Calculated formation energy, mean nearest-neighbour distance and density of crystals of space group R-3m

PET-MAD-S 1.6 calculations in UPET 0.3.1 give the formation energy, mean nearest-neighbour distance and density of the 8 crystals of space group R-3m listed here.

| crystal | formation energy (eV/atom) | mean nearest-neighbour distance (Å) | density (g/cm³) |
|---|---|---|---|
| ThPb | −0.305 | 3.4583 | 11.9 |
| K4HgP2 | −0.504 | 2.9009 | 2.8 |
| Al4CuPt | −0.573 | 2.5102 | 6.1 |
| Ti3WC4 | −0.799 | 2.1634 | 7.6 |
| HfTa2Nb2C5 | −0.814 | 2.2406 | 11.4 |
| In4Br7 | −1.007 | 2.7385 | 4.3 |
| Zr2Nb3N5 | −1.463 | 2.2336 | 7.8 |
| YScAl2N4 | −1.609 | 2.1678 | 4.8 |

The mean nearest-neighbour distance ranges from 2.1634 Å for Ti3WC4 to 3.4583 Å for ThPb. Formation energy and mean nearest-neighbour distance tend to rise together, with a higher formation energy mostly paired with a larger mean nearest-neighbour distance. Ti3WC4 and In4Br7 run against this: Ti3WC4 has the higher formation energy (−0.799 eV/atom against −1.007 eV/atom), yet its mean nearest-neighbour distance is smaller (2.1634 Å against 2.7385 Å).